The table collects rev-vdW-DF2 results from VASP for the net spin moment per atom and mean nearest-neighbour distance of 15 single layers that contain tellurium.

```
crystal	net moment per atom (μB)	mean nearest-neighbour distance (Å)
CrGeTe3	0.60	2.607
HfCrTe2S2	0.42	2.534
FeBiSbTe4	0.56	2.927
MnNiTe2	0.85	2.562
Cr2TeSe2	1.20	2.579
V3Te3Se2S	0.28	2.526
HfVTe4	0.24	2.773
CrTeSe	0.79	2.541
HfVTe2S2	0.20	2.547
VTeSe	0.31	2.564
CrCuTe2	0.75	2.635
MnBi2Te2S2	0.71	2.816
CrTe2	0.81	2.689
MnBi2Te4	0.71	2.986
Mn2P2Te3S3	0.88	2.316
```

No consistent trend links the mean nearest-neighbour distance to the net spin moment per atom among the crystals listed. Although the mean nearest-neighbour distance of CrTeSe (2.541 Å) is close to that of HfVTe2S2 (2.547 Å), the two differ clearly in net spin moment per atom, with 0.79 μB and 0.20 μB.